**Longitudinal speed of sound, volume per atom, transverse speed of sound and elastic constant C12 for a set of crystals of space group P3m1**

The longitudinal speed of sound, volume per atom, transverse speed of sound and elastic constant C12 listed here for 12 crystals of space group P3m1 are calculated values. We obtained them with PET-OMAD-S in UPET.

\begin{tabular}{lrrrr}
\hline
crystal & longitudinal speed of sound (km/s) & volume per atom (Å³) & transverse speed of sound (km/s) & C12 (GPa) \\
\hline
TiMo3CN3 & 8.40 & 9.824 & 4.891 & 170 \\
AlGa2N3 & 7.89 & 11.085 & 4.470 & 117 \\
AlGaBP3 & 7.25 & 17.238 & 4.100 & 56 \\
HfTiVN3 & 7.03 & 9.747 & 3.933 & 147 \\
AlIn5N6 & 5.72 & 14.673 & 2.865 & 109 \\
Ga2In4As3P3 & 4.46 & 24.995 & 2.413 & 42 \\
GaIn2As2P & 4.31 & 25.451 & 2.320 & 40 \\
In2BSb2P & 4.06 & 25.486 & 2.121 & 37 \\
Zn4Te3Se & 3.83 & 26.601 & 2.063 & 38 \\
Ca2SbCl & 3.71 & 32.798 & 1.679 & 21 \\
Ga2InSb3 & 3.66 & 30.524 & 2.018 & 29 \\
Hg4TeSe2S & 2.85 & 29.304 & 1.256 & 42 \\
\hline
\end{tabular}

The highest elastic constant C12 here is that of TiMo3CN3, 170 GPa, and the lowest is that of Ca2SbCl, 21 GPa. The volume per atom and the elastic constant C12 mostly move in opposite directions: a larger volume per atom usually comes with a lower elastic constant C12.

Hg4TeSe2S and In2BSb2P go against this tendency. Hg4TeSe2S has the larger volume per atom of the two (29.304 Å³ against 25.486 Å³), yet its elastic constant C12 (42 GPa) is higher than that of In2BSb2P (37 GPa). The mean elastic constant C12 is 136 GPa among the 4 crystals that contain nitrogen and 38 GPa among the others.